The following 6 crystals of space group Imm2 are listed with their band gaps, as calculated in GPAW with HSE06@PBE. Structures: relaxed with PBEsol prior to these calculations. Mean atomic mass is fixed by the formula and is not a calculated quantity.

```
crystal      band gap (eV)  mean atomic mass (u)
ZrAl2PbO6            3.925                 44.84
AlGa2InAsP3          1.601                 56.14
SrSi6N8              4.490                 24.55
GaB2Sb2As            0.950                 68.30
Na2LiN3O6            4.130                 15.91
AlGa2In2As5          0.929                 77.07
```

In most cases, the larger the band gap, the lower the mean atomic mass. Against the tendency: band gap 4.490 eV for SrSi6N8 and 4.130 eV for Na2LiN3O6, mean atomic mass 24.55 u and 15.91 u. The mean atomic mass of SrSi6N8 is thus higher despite its larger band gap.

The 3 crystals that contain gallium have a mean band gap of 1.160 eV, the others one of 4.182 eV. Band gap: maximum 4.490 eV (SrSi6N8), minimum 0.929 eV (AlGa2In2As5).